### A table of distance to the site's neighbours and change in volume per atom for point defects in crystals that contain arsenic

We calculated the distance to the site's neighbours and change in volume per atom for 9 point defects in crystals that contain arsenic and collected the results in the table below. The method was GFN1-xTB, and the program was tblite 0.8.0.

\begin{tabular}{lrrrr}
\hline
crystal & crystal structure & defect & mean distance to neighbours (Å) & change in volume (\%) \\
\hline
Al2Ga4As3P3 & Pm & Se-doped, cell of 24 atoms & 2.5445 & 3.103 \\
Al4As3P & P-43m & 8.33\% Sn & 2.5307 & 2.023 \\
AlGa4As4P & R3m & S-doped, cell of 30 atoms & 2.5222 & 1.225 \\
Al4AsP3 & Pm & Se-doped, cell of 32 atoms & 2.5178 & 2.578 \\
Al2Ga2As3P & R3m & Zn-doped, cell of 32 atoms & 2.5135 & 0.153 \\
Al3Ga3SbAs5 & P3m1 & 16.7\% Ge & 2.4863 & 0.984 \\
Ga5SbAs4 & R3m & Al-doped, cell of 30 atoms & 2.4450 & -0.712 \\
Al5AsP4 & R3m & 20\% Ge & 2.4185 & 1.792 \\
Ga4InAs5 & I-4 & 8.33\% Be & 2.3035 & -2.753 \\
\hline
\end{tabular}

- Next we compared the distance to the site's neighbours with the change in volume per atom. Crystals with a larger distance to the site's neighbours mostly had a larger change in volume per atom as well, though not in every case.
- The trend breaks for Zn-doped Al2Ga2As3P and Al5AsP4 with 20% Ge. Although the distance to the site's neighbours of Zn-doped Al2Ga2As3P is larger (2.5135 Å, compared with 2.4185 Å for Al5AsP4 with 20% Ge), the change in volume per atom of Zn-doped Al2Ga2As3P is smaller (0.153 %, compared with 1.792 %).
- The distance to the site's neighbours was largest for Se-doped Al2Ga4As3P3 at 2.5445 Å and smallest for Ga4InAs5 with 8.33% Be at 2.3035 Å.